We computed maximum shift of a host atom, defect formation energy and outward shift of the neighbours with PBE+D3(BJ) in VASP 6.6.1 for 10 point defects in crystals that contain selenium, and the table gives the results.

```
crystal      crystal structure                                                                  defect  max. shift of a host atom (Å)  defect formation energy (eV)  mean outward shift of neighbours (Å)
Sb2TeSe2                  R-3m                                     Sb-on-Se antisite, cell of 35 atoms                          0.105                         0.770                                −0.044
GeSnSe4                  P-3m1                                            Ge vacancy, cell of 35 atoms                          0.413                         1.848                                −0.023
W4TeSe7                     Cm                               W vacancy (site 1 of 4), cell of 23 atoms                          0.505                         4.516                                −0.013
TaSnSe4                  P-3m1                                            Sn vacancy, cell of 23 atoms                          0.129                         3.586                                −0.118
ZrHfSe4                  P-3m1  Hf vacancy, +1.5% biaxial strain in the (0001) plane, cell of 23 atoms                          0.822                         5.943                                −0.001
Pt3TeSe2S3                  Cm                        Se-on-S antisite (site 1 of 3), cell of 27 atoms                          0.036                         0.075                                 0.027
WMoSe4                   P-6m2  Mo vacancy, −1.6% biaxial strain in the (0001) plane, cell of 23 atoms                          0.086                         5.152                                −0.085
Mo2SeS3                   P3m1                        S-on-Mo antisite (next to 6 S), cell of 24 atoms                          0.136                         6.203                                 0.035
NaSbTeSe                Pmn2_1                                            Na vacancy, cell of 31 atoms                          0.086                         2.868                                 0.006
BiSb5Te6Se3                 Cm                       Se-on-Sb antisite (site 1 of 5), cell of 30 atoms                          0.230                         1.007                                −0.007
```

Knowing the outward shift of the neighbours of a crystal here tells you little about its defect formation energy. Of all entries, the S-on-Mo antisite in Mo2SeS3 has the largest outward shift of the neighbours, at 0.035 Å, and the Sn vacancy in TaSnSe4 the smallest, at −0.118 Å.

The defect energies assume atoms are exchanged with the pure elements, and the defects carry no charge.